A table of net spin moment per atom outside the frozen 4f shells, volume per atom and formation energy for crystals of space group R-3m

The table below lists the net spin moment per atom outside the frozen 4f shells, volume per atom and formation energy of 11 crystals of space group R-3m, all calculated with PBE in VASP.

<table>
<tr><th>crystal</th><th>net moment per atom, without frozen 4f (μB)</th><th>volume per atom (Å³)</th><th>formation energy (eV/atom)</th></tr>
<tr><td>TbCo12B6</td><td>0.4</td><td>9.9</td><td>-0.352</td></tr>
<tr><td>Ca2ErGa7Fe2</td><td>0.0</td><td>18.4</td><td>-0.338</td></tr>
<tr><td>DyCo2Ir</td><td>0.6</td><td>15.5</td><td>-0.310</td></tr>
<tr><td>Nd3Cr2Si7</td><td>0.0</td><td>17.6</td><td>-0.302</td></tr>
<tr><td>Pr2Ni17B3</td><td>0.0</td><td>12.2</td><td>-0.128</td></tr>
<tr><td>Sm2Ga2Co15</td><td>1.1</td><td>13.2</td><td>-0.097</td></tr>
<tr><td>Pr2Ga2Co15</td><td>1.1</td><td>13.4</td><td>-0.064</td></tr>
<tr><td>Er2Mn17B3</td><td>0.1</td><td>12.1</td><td>-0.061</td></tr>
<tr><td>Nd2Fe15Si2</td><td>1.5</td><td>13.5</td><td>-0.034</td></tr>
<tr><td>Sm2Cr15Ga2C3</td><td>0.0</td><td>12.8</td><td>-0.032</td></tr>
<tr><td>Pr2Cr15Pb2C3</td><td>0.0</td><td>13.7</td><td>0.210</td></tr>
</table>

Of all entries, Ca2ErGa7Fe2 has the largest volume per atom at 18.4 Å³, and TbCo12B6 has the smallest volume per atom at 9.9 Å³. No clear pattern connects net spin moment per atom outside the frozen 4f shells with volume per atom across the table. A mean volume per atom of 11.4 Å³ applies to the 3 crystals that contain boron, against 14.8 Å³ for all other entries.